For 10 crystals that contain aluminium I calculated the minimum optical phonon frequency and volume per atom with SevenNet-l3i5+D3(BJ), using SevenNet, and the following table sets out the results.

| crystal | structure | min. optical phonon at Γ (cm⁻¹) | volume per atom (Å³) |
|---|---|---|---|
| NaLiAl2O4 | C2/m | 206 | 8.817 |
| Al4SbAs2P | Amm2 | 56 | 23.689 |
| Al2AsPO8 | P222 | 71 | 14.696 |
| InAlSb2 | P-4m2 | 44 | 31.879 |
| Al2SeS | R3m | 59 | 22.735 |
| Al5AsP4 | R3m | 60 | 20.662 |
| AlInBi2 | P-4m2 | 18 | 35.548 |
| AlInCu2O4 | Imm2 | 42 | 11.883 |
| LaScAl2O6 | I-42m | -193 | 10.162 |
| Al2SbP | R3m | 79 | 24.329 |

Knowing the minimum optical phonon frequency of a crystal in this table tells us little about its volume per atom. I follow the usual convention here and print imaginary phonon frequencies with a minus sign. Whenever one appears, the structure in this form is not stable.